Using PBE calculations run in CP2K, the Fermi velocity, mean nearest-neighbour distance and formation energy were determined for 8 crystals of three elements. The results are shown below.

| crystal | structure | mean Fermi velocity (×10⁵ m/s) | mean nearest-neighbour distance (Å) | formation energy (eV/atom) |
|---|---|---|---|---|
| PdPtS2 | P-3m1 | 3.5 | 2.524 | -0.1446 |
| HfNbGe2 | P4/mmm | 4.0 | 2.679 | -0.3339 |
| Li2MgSn | Heusler | 8.3 | 2.929 | -0.3016 |
| YTaS2 | R-3m | 4.0 | 2.590 | -1.1191 |
| SrPbP | P-6m2 | 6.6 | 3.079 | -0.4075 |
| TiRh2W | P4/mmm | 3.8 | 2.741 | -0.3977 |
| GaIr2Sn | P-6m2 | 4.4 | 2.634 | -0.0669 |
| VNiCu | Imm2 | 3.3 | 2.527 | -0.0710 |

In these crystals, a larger mean nearest-neighbour distance generally goes along with a higher Fermi velocity. Comparing TiRh2W with GaIr2Sn shows a departure from the tendency: TiRh2W has the larger mean nearest-neighbour distance (2.741 Å versus 2.634 Å) but the lower Fermi velocity (3.8 ×10⁵ m/s versus 4.4 ×10⁵ m/s). The mean nearest-neighbour distance ranges from 2.524 Å for PdPtS2 to 3.079 Å for SrPbP.